### Results for crystals of space group P-4m2: band gap and refractive index

This table summarises the band gap and refractive index of 16 crystals of space group P-4m2. Each value comes from a PBEsol calculation run in VASP. Calculations with PBEsol generally give band gaps that are smaller than measured.

| crystal | band gap (eV) | long-wavelength refractive index |
|---|---|---|
| YAlN2 | 0.78 | 2.539 |
| Al4As3P | 1.22 | 3.038 |
| MgZnTe2 | 1.53 | 2.676 |
| Zr3SiO8 | 1.73 | 2.356 |
| MgZnSe2 | 1.75 | 2.436 |
| Mg3HgS4 | 1.77 | 2.260 |
| CsKMgS2 | 1.99 | 2.058 |
| Ca4Te3Se | 2.29 | 2.342 |
| Hf3TiO8 | 2.32 | 2.442 |
| ZnBeSe2 | 2.35 | 2.586 |
| ScTaO4 | 2.49 | 2.475 |
| MgZnS2 | 2.55 | 2.241 |
| GaBN2 | 3.01 | 2.336 |
| Ti3SiO8 | 3.39 | 1.711 |
| ZrHfSi2O8 | 3.40 | 2.002 |
| TiGe3O8 | 3.55 | 1.587 |

The highest refractive index in the table belongs to Al4As3P, at 3.038, and the lowest to TiGe3O8, at 1.587. Sorting the table by refractive index shows the band gap generally decreasing, with some exceptions. For ZnBeSe2 and Zr3SiO8 the pattern is reversed: ZnBeSe2 has the higher refractive index (2.586 vs 2.356) but the larger band gap (2.35 eV vs 1.73 eV). Another such case is ScTaO4. Its refractive index is higher than that of Mg3HgS4 (2.475 and 2.260 respectively), yet its band gap is larger (2.49 eV as opposed to 1.77 eV). The refractive index increases at each step along MgZnS2 2.241, MgZnSe2 2.436, MgZnTe2 2.676, in which a single element is replaced by the next one down its group. A near-identical refractive index, 2.356 for Zr3SiO8 and 2.336 for GaBN2, does not bring a similar band gap. The values are 1.73 eV and 3.01 eV.